## Calculated density and net spin moment per atom of crystals that contain chromium

The table lists density and net spin moment per atom for 9 crystals that contain chromium. All values were obtained from PBEsol calculations in VASP 6.6.1.

\begin{tabular}{lrr}
\hline
crystal & density (g/cm³) & net moment per atom (μB) \\
\hline
ZrHf2Cr2N5 (R3m) & 10.025 & 0.47 \\
CrFeO3 (R32) & 5.460 & 0.00 \\
LiCrS2 (C2/m) & 3.426 & 0.00 \\
Cr2AuBiO6 (Pmm2) & 8.334 & 0.40 \\
Cr4AlS8 (F-43m) & 4.066 & 0.08 \\
NbCrSiC (R3m) & 6.300 & 0.10 \\
K2CrF6 (Fm-3m) & 2.989 & 0.22 \\
Hf2CrCN2 (I4mm) & 11.394 & 0.44 \\
TaCrN2 (P4/mmm) & 11.197 & 0.57 \\
\hline
\end{tabular}

In general, density and net spin moment per atom rise together in this set. An exception is CrFeO3, whose density of 5.460 g/cm³ exceeds that of K2CrF6 (2.989 g/cm³), yet whose net spin moment per atom (0.00 μB) is smaller than that of K2CrF6 (0.22 μB). On average, net spin moment per atom is 0.49 μB for the 3 crystals that contain nitrogen and 0.13 μB for the rest.